### Crystals that contain niobium compared by band gaps

For 9 crystals that contain niobium, the table gives band gaps as calculated with PW91 in GPAW. The crystal structures were relaxed beforehand with another method, PBEsol. The mean atomic mass needs no calculation of the crystal, since the formula fixes it.

```
crystal                    band gap (eV)  mean atomic mass (u)
K2Li8TaNbO10 (P1)                    4.1                  25.8
LiNbO3 (R-3)                         3.8                  29.6
YNbO4 (P2_1)                         2.6                  41.0
TaNbO5 (I4mm)                        1.3                  50.6
NbC (rock salt)                      0.0                  52.5
BaNbO3 (cubic perovskite)            0.0                  55.6
TiNbCo6 (P4/mmm)                     0.0                  61.8
Nb2Co2SnPb (P-4m2)                   1.0                 104.9
NbCoPb (half-Heusler)                1.0                 119.7
```

On the whole, the crystals with a larger band gap are those with a lower mean atomic mass, with some exceptions. Compare Nb2Co2SnPb with NbC: Nb2Co2SnPb has the larger band gap, 1.0 eV against 0.0 eV, and still its mean atomic mass (104.9 u) is higher than that of NbC (52.5 u). The 5 crystals that contain oxygen have a mean band gap of 2.4 eV, the others one of 0.5 eV.